Computed minimum direct gap and effective hole mass of crystals that contain nitrogen

The values of minimum direct gap and effective hole mass below were calculated, not measured. They cover 13 crystals that contain nitrogen and were obtained with PBE in SIESTA 5.4.2. Structure relaxation was done separately, with PBEsol. The mean atomic mass column is derived from the formula alone.

```
crystal	minimum direct gap (eV)	mean atomic mass (u)	hole mass (mₑ)
Si5PbN8 (Pm)	1.9	33	2.0
Mg2SiSnN4 (I-4)	2.6	31	1.1
ScAlInN3 (I4mm)	1.0	38	0.7
ScAl2GaN4 (R-3m)	2.2	28	0.7
Sc2AlInN4 (R-3m)	2.1	36	0.6
Sc2Al2InN5 (R-3m)	1.7	33	0.6
YAlInN3 (C2/m)	1.8	45	0.6
InAlN2 (P-6m2)	1.5	42	0.6
ScAl6GaN8 (C2/m)	2.9	24	0.6
ScInN2 (Cmmm)	1.2	47	0.5
Y4Sc3InN8 (P2/m)	0.4	45	0.4
Y2ScInN4 (R3m)	1.5	49	0.4
GaIn2BN4 (P3m1)	0.5	46	0.3
```

The minimum direct gap and the mean atomic mass tend to move in opposite directions. The tendency does not hold for Y2ScInN4 and Y4Sc3InN8. Y2ScInN4 has a larger minimum direct gap (1.5 eV vs. 0.4 eV). Its mean atomic mass is nonetheless higher (49 u vs. 45 u). These results do not tell us whether every crystal here can be made. Some of them exist only on paper.